**Density of states near the Fermi level, mean nearest-neighbour distance and work function across films that contain niobium**

Calculations with PBEsol in the unnamed code supplied the density of states near the Fermi level, mean nearest-neighbour distance and work function shown for the 13 films that contain niobium in this table.

| crystal | crystal structure | film | DOS within 0.2 eV of the Fermi level (states/eV per atom) | mean nearest-neighbour distance (Å) | work function (eV) |
|---|---|---|---|---|---|
| HfTiNbN3(010) | Imm2 | 6.5 Å | 0.34 | 2.1032 | 2.63 |
| NbAl5Ni2(100) | I4/mmm | 5.9 Å | 0.46 | 2.4618 | 4.46 |
| Ta4NbC4(001) | I4/m | 4.4 Å | 0.50 | 2.1410 | 3.54 |
| Nb2Al3Cu(10-10) | P6_3/mmc | 13.3 Å | 0.52 | 2.5877 | 4.25 |
| HfTaNbC3(11-20) | P3m1 | 4.8 Å | 0.60 | 2.1624 | 3.91 |
| Nb4C3(11-20) | R-3m | 7.8 Å | 0.62 | 2.0958 | 3.69 |
| NbW8(100) | – | 10 Å, W at the surface | 0.72 | 2.6420 | 4.43 |
| NbAlMo(11-20) | P3m1 | 6.8 Å | 0.83 | 2.6457 | 4.54 |
| Nb2Al3Ni(10-10) | P6_3/mmc | 4.4 Å | 0.93 | 2.4908 | 4.16 |
| Nb8Ru(101) | I4/mmm | 12.3 Å | 0.93 | 2.6677 | 3.73 |
| Nb2Ni(101) | I4/mcm | 11.4 Å | 1.15 | 2.5134 | 4.22 |
| NbRh(101) | P4/mmm | 6.8 Å | 1.18 | 2.7004 | 4.72 |
| NbCd3(111) | Cu3Au type | 7.3 Å | 1.25 | 2.9436 | 4.18 |

On the whole, the density of states near the Fermi level follows the mean nearest-neighbour distance. Where the mean nearest-neighbour distance is larger, the density of states near the Fermi level is usually higher too. Among the crystals that break the pattern are NbAl5Ni2(100) and Nb4C3(11-20), where a larger mean nearest-neighbour distance for NbAl5Ni2(100) (2.4618 Å against 2.0958 Å) goes with a lower density of states near the Fermi level (0.46 states/eV per atom against 0.62 states/eV per atom). The mean nearest-neighbour distance ranges from 2.0958 Å for Nb4C3(11-20) to 2.9436 Å for NbCd3(111).